**Summary of calculated mean nearest-neighbour distance and elastic constant C11 in crystals of space group P-6m2**

Below are 8 crystals of space group P-6m2 with their mean nearest-neighbour distance and elastic constant C11, each calculated with PET-OMat-S using UPET.

```
crystal     mean nearest-neighbour distance (Å)  C11 (GPa)
Rb3BrCl2                                  3.388         20
Eu3BiP                                    2.984         35
LaCeRu2Sn2                                2.890         79
CoCu2Sn                                   2.455         92
ScTaInC                                   2.440        233
Ru3Si2                                    2.451        270
Hf6AlSiC4                                 2.375        324
NbWB4                                     1.951        522
```

Of all the crystals listed, NbWB4 has the highest elastic constant C11 (522 GPa) and Rb3BrCl2 the lowest (20 GPa). In general, crystals with a larger mean nearest-neighbour distance have a lower elastic constant C11, although the relation is only approximate. Compare Ru3Si2 and ScTaInC. The mean nearest-neighbour distance is larger for Ru3Si2 (2.451 Å against 2.440 Å), but the elastic constant C11 of Ru3Si2 is higher (270 GPa against 233 GPa), contrary to the trend.